# Crystals of three elements: Young's modulus and minimum optical phonon frequency

So we have 14 crystals of three elements. For each, the table shows the Young's modulus and minimum optical phonon frequency, calculated with PET-OMat-S. The code was UPET.

```
crystal	Young's modulus (GPa)	min. optical phonon at Γ (cm⁻¹)
Ti4NbN5 (R-3m)	364	114.34
Si3GeC2 (Pmm2)	220	96.81
NbAl10Mo (P312)	213	152.01
Co2AsP (P-6m2)	175	124.93
YV3O6 (R3)	146	159.49
FeCoPd2 (Pmm2)	127	99.45
Pd4SiGe3 (Pm)	119	83.90
TiZnNi2 (Pmmm)	115	156.07
ZrV6N7 (R-3)	111	51.97
In3Ni2Cu (Cmmm)	105	58.38
BaZrGa6 (P4/mmm)	76	-67.21
Al4AuPt (Cccm)	64	31.24
Sn2TeSe (R-3m)	48	-29.78
NaBiTe2 (P3m1)	9	37.30
```

For the minimum optical phonon frequency, the two ends are YV3O6 at 159.49 cm⁻¹ and BaZrGa6 at −67.21 cm⁻¹. Put the minimum optical phonon frequency next to the Young's modulus. Mostly, when one goes up, so does the other. Here's an exception. The minimum optical phonon frequency of TiZnNi2, 156.07 cm⁻¹, is higher than the 96.81 cm⁻¹ of Si3GeC2. Even so, the Young's modulus of TiZnNi2 is lower: 115 GPa, where Si3GeC2 has 220 GPa. One more case is YV3O6 against Ti4NbN5. The minimum optical phonon frequency goes 159.49 cm⁻¹ for YV3O6 and 114.34 cm⁻¹ for Ti4NbN5. The Young's modulus goes 146 GPa for YV3O6 and 364 GPa for Ti4NbN5. So YV3O6 has the higher minimum optical phonon frequency, but its Young's modulus is lower. Let's read the phonon table. Any frequency below zero is an imaginary frequency. When one shows up, this form of the structure is not stable.